# Table of formation energy, density and mean nearest-neighbour distance for crystals of space group P4/mmm that contain sulfur

Here are formation energy, density and mean nearest-neighbour distance for 7 crystals of space group P4/mmm that contain sulfur. The calculations used PBE and were carried out in VASP. The mean atomic mass is derived from the formula, not from the calculations.

| crystal | formation energy (eV/atom) | density (g/cm³) | mean atomic mass (u) | mean nearest-neighbour distance (Å) |
|---|---|---|---|---|
| VCuSO2 | -1.194 | 4.492 | 35.71 | 2.10 |
| LaYNi2S6 | -0.930 | 4.855 | 53.76 | 2.42 |
| Hf2SeSF4 | -2.753 | 5.272 | 68.00 | 2.18 |
| MgPbS2 | -0.810 | 5.297 | 73.91 | 2.85 |
| Ga2TeS | -0.013 | 5.480 | 74.78 | 2.94 |
| KHf2BiS6 | -1.006 | 5.402 | 79.74 | 2.66 |
| HfPbSO2 | -2.020 | 8.451 | 89.95 | 2.34 |

The density ranges from 4.492 g/cm³ for VCuSO2 to 8.451 g/cm³ for HfPbSO2. Where the density is higher, the mean atomic mass is usually higher too. Ga2TeS and KHf2BiS6 run against this tendency. The density of Ga2TeS is higher, at 5.480 g/cm³ against 5.402 g/cm³. Yet its mean atomic mass is lower, at 74.78 u against 79.74 u. Density is the mean atomic mass divided by the volume per atom. With mass in u and volume in Å³, multiplying by 1.6605 gives g/cm³. The 3 crystals that contain hafnium have a mean density of 6.375 g/cm³. The others have a mean of 5.031 g/cm³. Volumes from PBE tend to be a little too large. As a result, densities tend to be a little too low.